### A table of minimum direct gap and volume per atom for crystals of space group P1

Using VASP with PBE, the minimum direct gap and volume per atom were calculated for 12 crystals of space group P1. The table below shows what came out.

```json
[
  {"crystal": "Si5Ge7P16", "minimum direct gap (eV)": 0.21, "volume per atom (Å³)": 21.41},
  {"crystal": "HgCdTe2", "minimum direct gap (eV)": 0.42, "volume per atom (Å³)": 32.62},
  {"crystal": "Zr3HfSe8", "minimum direct gap (eV)": 0.74, "volume per atom (Å³)": 23.99},
  {"crystal": "Si2GeSn3Se12", "minimum direct gap (eV)": 1.05, "volume per atom (Å³)": 30.52},
  {"crystal": "Mg4SiGe3N8", "minimum direct gap (eV)": 2.61, "volume per atom (Å³)": 11.74},
  {"crystal": "Mg4ZrSi2SnN8", "minimum direct gap (eV)": 2.66, "volume per atom (Å³)": 12.42},
  {"crystal": "Na7AgB4O10", "minimum direct gap (eV)": 2.71, "volume per atom (Å³)": 12.02},
  {"crystal": "Li2In2SiGe3O12", "minimum direct gap (eV)": 2.87, "volume per atom (Å³)": 12.39},
  {"crystal": "YInSiGeO7", "minimum direct gap (eV)": 3.10, "volume per atom (Å³)": 13.36},
  {"crystal": "Li3NbTe4O12", "minimum direct gap (eV)": 3.13, "volume per atom (Å³)": 14.65},
  {"crystal": "Li2Ga2SiGe3O12", "minimum direct gap (eV)": 3.19, "volume per atom (Å³)": 11.31},
  {"crystal": "Li2Al2SiGe3O12", "minimum direct gap (eV)": 3.73, "volume per atom (Å³)": 10.79}
]
```

Of all the crystals in the table, Li2Al2SiGe3O12 has the largest minimum direct gap, at 3.73 eV, and Si5Ge7P16 has the smallest minimum direct gap, at 0.21 eV. As a rule, crystals with a larger minimum direct gap have a smaller volume per atom, though the rule does not hold in every case. Li3NbTe4O12 does not follow this pattern. Its minimum direct gap of 3.13 eV is larger than the 2.61 eV of Mg4SiGe3N8, yet its volume per atom, 14.65 Å³, is larger than that of Mg4SiGe3N8 (11.74 Å³). Taking the mean minimum direct gap over the 6 crystals that contain oxygen gives 3.12 eV. For the remaining crystals, the mean is 1.28 eV. A simple series shows a clear trend. In Li2Al2SiGe3O12 3.73 eV, Li2Ga2SiGe3O12 3.19 eV, Li2In2SiGe3O12 2.87 eV, one element is replaced by the next one down its group, and each replacement lowers the minimum direct gap. PBE usually gives volumes slightly larger than measured ones, and so densities that are slightly too low.